For 13 crystals that contain calcium, the table gives the formation energy, mean nearest-neighbour distance and density. These are calculated values, obtained with BLYP in SIESTA 5.4.2.

```
crystal       structure  formation energy (eV/atom)  mean nearest-neighbour distance (Å)  density (g/cm³)
CaZrBi2            R-3m                       -0.62                               3.1336             7.11
Sr3CaHg2Sn2       P-4m2                       -0.73                               3.5067             5.80
CaZrSb2            R-3m                       -0.87                               3.0603             5.19
CaMgCuS3          P-62m                       -1.20                               2.4562             2.77
Ca3MgO            Pm-3m                       -1.29                               2.7090             2.13
Ca2Mg2CdCuS6       P31m                       -1.30                               2.5378             2.94
CaZrP2             R-3m                       -1.39                               2.7668             3.60
CaZn5O6              Cm                       -1.84                               2.0359             4.70
Ca2NbBiO6        P4/mmm                       -2.25                               2.2617             4.99
Ca2TiSnO6        P4/mmm                       -2.69                               2.1515             4.35
SrCaTiSnO6         Pmmm                       -2.74                               2.1644             4.85
Ca2LaNbO6        P4/mmm                       -2.77                               2.2836             4.07
Ca2ScNbO6        P4/mmm                       -3.24                               2.1401             3.86
```

The formation energy ranges from -3.24 eV/atom for Ca2ScNbO6 up to -0.62 eV/atom for CaZrBi2. On the whole, the formation energy is higher where the mean nearest-neighbour distance is larger, although this is a tendency and not a strict rule. Ca2LaNbO6 and CaZn5O6 go against this. Although Ca2LaNbO6 has the larger mean nearest-neighbour distance of the two (2.2836 Å and 2.0359 Å), its formation energy of -2.77 eV/atom is lower than the -1.84 eV/atom of CaZn5O6. The 7 crystals that contain oxygen have a mean formation energy of -2.40 eV/atom, the others one of -1.02 eV/atom.